## Defect formation energy and maximum shift of a host atom of point defects in crystals that contain aluminium

For each of 9 point defects in crystals that contain aluminium, the following table gives the defect formation energy and maximum shift of a host atom as calculated with SevenNet-0 in SevenNet 0.13.0.

```
crystal     crystal structure                                                defect  defect formation energy (eV)  max. shift of a host atom (Å)
YAl2Ge2                 P-3m1                          Al vacancy, cell of 29 atoms                         0.533                          0.231
Sc2AlInO6                  R3                      O interstitial, cell of 41 atoms                         1.942                          0.689
AlGaInSb3                Imm2                   Ga-on-In antisite, cell of 30 atoms                        −0.053                          0.126
Al2CO                   P-6m2                           O vacancy, cell of 31 atoms                         4.773                          0.050
AlInO3                    R32                   In-on-Al antisite, cell of 40 atoms                         3.709                          0.228
AlIn2N3                    Cm            In vacancy (site 3 of 4), cell of 35 atoms                         5.390                          0.172
Sc3AlN4                  Cmmm                          Al vacancy, cell of 31 atoms                         6.245                          0.205
HfNb3Al2C2               P3m1  Al vacancy (next to 6 Al and 6 Nb), cell of 31 atoms                         2.334                          0.016
Al2Ru                  P4/mmm                     Ru interstitial, cell of 25 atoms                        −0.701                          0.037
```

Among these crystals, the Al vacancy in Sc3AlN4 has the highest defect formation energy, 6.245 eV, and the Ru interstitial in Al2Ru the lowest defect formation energy, −0.701 eV. No clear relation between the defect formation energy and the maximum shift of a host atom is apparent in this table.